Outward shift of the neighbours, maximum shift of a host atom and defect formation energy for a set of aluminium vacancies

The table lists 16 aluminium vacancies together with their outward shift of the neighbours, maximum shift of a host atom and defect formation energy, calculated with PBEsol in Quantum ESPRESSO.

| crystal | crystal structure | defect | mean outward shift of neighbours (Å) | max. shift of a host atom (Å) | defect formation energy (eV) |
|---|---|---|---|---|---|
| GaAlSb2 | Pm | Al vacancy (site 1 of 3), cell of 23 atoms | −0.30 | 0.37 | 2.12 |
| LiAl | R-3m | Al vacancy, +2% biaxial strain in the (111) plane, cell of 31 atoms | −0.22 | 0.53 | 0.61 |
| ZrAl2 | P6_3/mmc | Al vacancy (site 2 of 2), cell of 35 atoms | −0.18 | 0.20 | 2.15 |
| Al4SbAs3 | P3m1 | Al vacancy (site 1 of 4), cell of 31 atoms | −0.16 | 0.18 | 3.33 |
| AlP | zinc blende | Al vacancy, cell of 31 atoms | −0.10 | 0.10 | 4.05 |
| Al4CuRu | R-3m | Al vacancy (10-fold site), cell of 23 atoms | −0.06 | 0.34 | 2.65 |
| Al5W | P6_322 | Al vacancy (site 2 of 3), cell of 35 atoms | −0.04 | 0.13 | 1.94 |
| Ti3Al5 | Pmmm | Al vacancy (site 2 of 4), cell of 31 atoms | −0.02 | 0.09 | 1.98 |
| TiNb2AlC2 | P3m1 | Al vacancy (next to 6 Al, 3 Nb and 3 Ti), cell of 47 atoms | −0.01 | 0.08 | 3.45 |
| Al3B5N8 | Cm | Al vacancy (site 1 of 3), cell of 31 atoms | 0.02 | 0.19 | 6.79 |
| AlIn2PN2 | Cm | Al vacancy (next to 1 N), cell of 35 atoms | 0.08 | 0.63 | 4.91 |
| GaAlN2 | P3m1 | Al vacancy (site 2 of 2), cell of 31 atoms | 0.21 | 0.22 | 9.36 |
| Al3InN4 | P3m1 | Al vacancy (site 1 of 3), cell of 31 atoms | 0.22 | 0.23 | 8.58 |
| Al2GaInO6 | Cm | Al vacancy (4-fold site), cell of 29 atoms | 0.29 | 0.59 | 12.21 |
| Al2InN3 | P3m1 | Al vacancy (site 4 of 4), cell of 35 atoms | 0.33 | 0.36 | 8.74 |
| ScAlInN3 | P3m1 | Al vacancy (site 1 of 2), cell of 35 atoms | 0.56 | 0.68 | 8.57 |

With respect to the defect formation energy, the extremes are the Al vacancy in Al2GaInO6 at 12.21 eV and the Al vacancy in LiAl at 0.61 eV. The defect formation energy and the outward shift of the neighbours tend to rise together across the table. Of the Al vacancy in Al4SbAs3 and the Al vacancy in Ti3Al5, it is the Al vacancy in Al4SbAs3 that has the higher defect formation energy (3.33 eV, against 1.98 eV for the Al vacancy in Ti3Al5). Its outward shift of the neighbours, however, is smaller: −0.16 Å against −0.02 Å.

The defect energies are for neutral defects, with atoms exchanged with the pure elements.